For each of 13 crystals of space group P-3m1, the effective hole mass, mean nearest-neighbour distance and density were calculated with LDA in SIESTA and entered in the table below.

| crystal | hole mass (mₑ) | mean nearest-neighbour distance (Å) | density (g/cm³) |
|---|---|---|---|
| Cs2PdC2 | 0.57 | 2.19 | 4.890 |
| Ba3SeS2 | 0.49 | 3.17 | 4.775 |
| Y2Ge2O5 | 1.50 | 2.27 | 5.279 |
| Mo2SeS3 | 0.82 | 2.41 | 5.755 |
| Mg2Al2Te2S3 | 0.34 | 2.42 | 3.595 |
| CaZn2P2 | 0.21 | 2.49 | 4.302 |
| Ca3P2 | 0.34 | 2.85 | 2.509 |
| Ga2Ge2O5 | 1.06 | 2.10 | 5.951 |
| Sc2Ge2Te5 | 0.54 | 2.88 | 5.936 |
| Sr3SeS2 | 0.47 | 2.99 | 4.170 |
| BaCa2Sb2 | 0.50 | 3.17 | 4.222 |
| Mg2In2Te2S3 | 0.24 | 2.56 | 4.592 |
| Ba3SrTa2O9 | 1.48 | 2.16 | 7.487 |

The effective hole mass ranges from 0.21 mₑ for CaZn2P2 to 1.50 mₑ for Y2Ge2O5. On the whole, the effective hole mass is larger where the density is higher. Mg2In2Te2S3 and Sr3SeS2 do not fit the pattern. With 4.592 g/cm³, Mg2In2Te2S3 has a higher density than Sr3SeS2 with 4.170 g/cm³, yet the effective hole mass of Mg2In2Te2S3 (0.24 mₑ) is smaller than that of Sr3SeS2 (0.47 mₑ). Ga2Ge2O5 and Sc2Ge2Te5 have almost the same density (5.951 g/cm³ and 5.936 g/cm³) but a clearly different effective hole mass (1.06 mₑ and 0.54 mₑ).

The volumes from LDA are typically a little too small, and the densities therefore a little too large. Calculations such as these leave open whether all of the crystals can be produced. Some exist only on paper.